The following values of Young's modulus, Poisson's ratio and transverse speed of sound were obtained from PBE calculations in the unnamed code for 8 crystals of space group Cm that contain oxygen.

| crystal | Young's modulus (GPa) | Poisson's ratio | transverse speed of sound (km/s) |
|---|---|---|---|
| ZrHf2SnO8 | 121.6 | 0.379 | 2.569 |
| Mg2ZnCdO4 | 96.5 | 0.353 | 2.808 |
| Ti3VO8 | 155.7 | 0.348 | 3.942 |
| Y2HfGeO7 | 108.5 | 0.340 | 2.770 |
| Y2GeSnO7 | 102.2 | 0.331 | 2.848 |
| Y2SiGeO7 | 137.8 | 0.321 | 3.507 |
| Zn2SiSnO6 | 95.7 | 0.298 | 2.714 |
| Al3InO6 | 193.5 | 0.297 | 4.094 |

The Young's modulus broadly follows the transverse speed of sound: where the transverse speed of sound is higher, the Young's modulus is mostly higher too. The tendency does not hold for every pair. For Mg2ZnCdO4, the transverse speed of sound is higher than for ZrHf2SnO8 (2.808 km/s and 2.569 km/s), but the Young's modulus is lower (96.5 GPa and 121.6 GPa). The Young's modulus is highest for Al3InO6, at 193.5 GPa, and lowest for Zn2SiSnO6, at 95.7 GPa.